Calculated formation energy, volume per atom and density of crystals of space group Imm2 that contain sulfur

Using PBE+D3(BJ) as implemented in VASP, we computed the formation energy, volume per atom and density of 11 crystals of space group Imm2 that contain sulfur. The table below summarizes these values. Unlike the other columns, the mean atomic mass comes from the formula rather than from the calculations.

```
crystal    formation energy (eV/atom)  volume per atom (Å³)  density (g/cm³)  mean atomic mass (u)
ReWMo2S8                        −0.84                 17.17             6.59                    68
NbWMo2S8                        −1.03                 17.56             5.71                    60
WSn3S8                          −0.32                 21.23             5.19                    66
ReW2MoS8                        −0.82                 17.28             7.26                    76
Nb2TeS3                         −0.98                 20.60             5.50                    68
Ag2Bi2SO3                       −0.59                 18.11             8.18                    89
ReSeS                           −0.29                 18.59             8.85                    99
WSeS                            −0.75                 18.67             8.74                    98
TiReMo2S8                       −1.01                 17.27             5.47                    57
VW3Se2S6                        −0.86                 17.71             7.44                    79
Nb3WS8                          −1.10                 18.41             5.40                    60
```

Among these crystals, ReSeS has the highest formation energy at −0.29 eV/atom, while Nb3WS8 has the lowest at −1.10 eV/atom. Crystals with a higher formation energy tend to have a higher mean atomic mass as well. An exception is WSn3S8: its formation energy is higher than that of VW3Se2S6 (−0.32 eV/atom against −0.86 eV/atom), yet its mean atomic mass is lower (66 u against 79 u). The mean formation energy is −1.04 eV/atom among the 3 crystals that contain niobium and −0.68 eV/atom among the rest.